### Calculated formation energy and density of crystals of space group P2_1/c

For 14 crystals of space group P2_1/c, the formation energy and density were calculated with MACE-MPA-0, using MACE 0.3.16. The values are given in the table below. The values of the mean atomic mass follow directly from the chemical formula and are not calculated results.

| crystal | mean atomic mass (u) | formation energy (eV/atom) | density (g/cm³) |
|---|---|---|---|
| HfS2 | 80.9 | −1.451 | 6.724 |
| HfTiO4 | 48.4 | −3.422 | 6.895 |
| TaRuSe4 | 99.7 | −0.355 | 8.374 |
| Li2ZnO2 | 22.3 | −1.705 | 3.359 |
| SiGeO4 | 27.5 | −2.273 | 5.141 |
| Sr2TaBiO6 | 66.1 | −2.612 | 7.200 |
| La2MgTiO6 | 44.6 | −3.431 | 5.927 |
| HfSnO4 | 60.2 | −2.734 | 7.896 |
| Li2SO4 | 15.7 | −2.067 | 2.096 |
| PdPtGe2 | 111.7 | −0.477 | 11.149 |
| La2S2O | 71.6 | −2.750 | 5.237 |
| Ti2SiGe | 49.1 | −0.669 | 5.306 |
| Sr2TaInO6 | 56.7 | −2.851 | 6.787 |
| IrBi2 | 203.4 | −0.037 | 13.230 |

A higher mean atomic mass tends to go with a higher density in this table. This does not hold for La2S2O and HfTiO4. The mean atomic mass of La2S2O is higher (71.6 u against 48.4 u), but its density is lower (5.237 g/cm³ against 6.895 g/cm³). Heavier atoms would by themselves give La2S2O the higher density. The volume per atom of La2S2O, 22.70 Å³, is however sufficiently above that of HfTiO4, 11.66 Å³, that La2S2O is the less dense crystal, as follows from density being mean atomic mass divided by volume per atom. Taken together, the 9 crystals that contain oxygen give a mean density of 5.615 g/cm³, the remaining ones a mean of 8.957 g/cm³. The lowest density is obtained for Li2SO4, with 2.096 g/cm³, and the highest for IrBi2, with 13.230 g/cm³.